The table below lists the band gap and lattice parameter a of 7 crystals of space group Pmc2_1 that contain sulfur, calculated with rev-vdW-DF2 in CP2K.

| crystal | band gap (eV) | a (Å) |
|---|---|---|
| WMoTe3S | 0.7 | 3.48 |
| Sn2SeS | 0.8 | 4.16 |
| Li2TaNbS6 | 0.5 | 3.46 |
| Mo2SeS3 | 0.8 | 3.22 |
| TaNbCu2S6 | 0.3 | 3.51 |
| GeSnS2 | 1.0 | 3.89 |
| TaNbAg2S6 | 0.3 | 3.53 |

The band gap and the lattice parameter a do not appear to be related in any clear way here. The largest lattice parameter a in the table belongs to Sn2SeS, at 4.16 Å. The smallest belongs to Mo2SeS3, at 3.22 Å.